We calculate band gap, mean nearest-neighbour distance and formation energy for 6 crystals of three elements with PBE+D3(BJ), running CP2K, and list the results below.

| crystal | band gap (eV) | mean nearest-neighbour distance (Å) | formation energy (eV/atom) |
|---|---|---|---|
| Ga3AlN4 (Pm) | 2.2 | 1.93 | −0.8224 |
| GaAlP2 (R3m) | 1.6 | 2.36 | −0.5249 |
| Cd3Se2S (Cm) | 0.7 | 2.59 | −0.6089 |
| Ga2TeS2 (I4/mmm) | 0.0 | 2.67 | −0.1870 |
| Ca2TeSe (P4/mmm) | 1.6 | 2.97 | −1.9130 |
| CsK2Na (P4/mmm) | 0.0 | 4.31 | 0.0285 |

The formation energy and the band gap tend to move in opposite directions: a higher formation energy usually comes with a smaller band gap. Ga3AlN4 and Ca2TeSe do not fit the tendency. With the higher formation energy (−0.8224 eV/atom against −1.9130 eV/atom), Ga3AlN4 still has the larger band gap (2.2 eV against 1.6 eV).